# Calculated defect formation energy and outward shift of the neighbours of point defects in crystals that contain tin

Listed are 9 point defects in crystals that contain tin and their defect formation energy and outward shift of the neighbours. The calculations used PBEsol and were carried out in VASP.

```
crystal,crystal structure,defect,defect formation energy (eV),mean outward shift of neighbours (Å)
SiSnC2,P3m1,"Sn vacancy (site 2 of 3), cell of 35 atoms",5.9,-0.050
Co3Sn2S2,R-3m,"Sn-on-Co antisite, cell of 28 atoms",3.5,0.328
SnPb2S3,P-3m1,"Sn vacancy, cell of 23 atoms",1.7,0.054
TaSnS2,P6_3/mmc,"Ta vacancy, cell of 31 atoms",5.0,-0.026
Si4GeSn3,P3m1,"Ge-on-Si antisite (site 3 of 4), cell of 32 atoms",-0.1,0.038
Ti3Sn,P6_3/mmc,"Sn vacancy, cell of 23 atoms",4.2,-0.012
Sn2PbTe2Se,P3m1,"Sn vacancy (next to 6 Te), cell of 23 atoms",1.1,-0.071
SnC,zinc blende,"C-on-Sn antisite, cell of 32 atoms",5.1,-0.491
HfSn3O8,C2/m,"Sn vacancy (site 1 of 2), cell of 35 atoms",12.6,0.122
```

Among these crystals, the Sn vacancy in HfSn3O8 has the highest defect formation energy (12.6 eV) and the Ge-on-Si antisite in Si4GeSn3 the lowest defect formation energy (−0.1 eV). The defect formation energy and the outward shift of the neighbours show no clear relation in this table. Compare the Ta vacancy in TaSnS2 and the C-on-Sn antisite in SnC. Their defect formation energies nearly match at 5.0 eV and 5.1 eV, while their outward shifts of the neighbours are −0.026 Å and −0.491 Å. Each defect is neutral, and its energy assumes that atoms are exchanged with the pure elements.